Computed mean nearest-neighbour distance, elastic constant C13, elastic constant C12 and minimum optical phonon frequency across crystals that contain tungsten

The table below lists mean nearest-neighbour distance, elastic constant C13, elastic constant C12 and minimum optical phonon frequency for 13 crystals that contain tungsten, all calculated at the PET-OMAD-S level with UPET 0.3.1.

| crystal | structure | mean nearest-neighbour distance (Å) | C13 (GPa) | C12 (GPa) | min. optical phonon at Γ (cm⁻¹) |
|---|---|---|---|---|---|
| WO2 | rutile | 1.97 | 166.65 | 304.97 | 143.6 |
| TaNbWC3 | I4mm | 2.18 | 158.43 | 291.27 | 77.3 |
| AlWCO | P3m1 | 1.91 | 183.76 | 254.64 | 82.0 |
| ZnPdW6 | P4/mmm | 2.77 | 273.24 | 253.32 | 111.6 |
| NbW3 | P4/mmm | 2.76 | 190.89 | 195.28 | 144.2 |
| TaW2MoN4 | P3m1 | 1.97 | 257.31 | 191.96 | 49.0 |
| Rh2W2C | R-3m | 2.33 | 186.70 | 189.14 | 82.9 |
| TaWCO | P3m1 | 2.03 | 224.88 | 176.31 | 73.2 |
| ZrNbWC3 | P3m1 | 2.22 | 204.79 | 167.42 | 110.0 |
| CrWO6 | P4/mbm | 1.84 | 40.58 | 129.99 | -461.6 |
| TaWMoAs3 | P-6m2 | 2.55 | 167.37 | 110.79 | 56.3 |
| CaMgW2O8 | I-4 | 1.89 | 57.46 | 79.20 | 72.6 |
| BaCdWMoO8 | I-4 | 1.91 | 58.58 | 59.69 | 47.4 |

At 144.2 cm⁻¹, the minimum optical phonon frequency of NbW3 is the highest in the set, while CrWO6 comes lowest with -461.6 cm⁻¹. Where the minimum optical phonon frequency is higher, the elastic constant C12 is usually higher too. The trend does not hold for NbW3 and TaNbWC3. Although NbW3 has the higher minimum optical phonon frequency (144.2 cm⁻¹ against 77.3 cm⁻¹), its elastic constant C12 is lower: 195.28 GPa against 291.27 GPa. Similar minimum optical phonon frequencies do not mean similar elastic constants C12, as WO2 and NbW3 show with 143.6 cm⁻¹ and 144.2 cm⁻¹ against 304.97 GPa and 195.28 GPa. Negative values in the phonon frequency table are imaginary frequencies written with a minus sign. A structure with such a frequency is not stable in this form.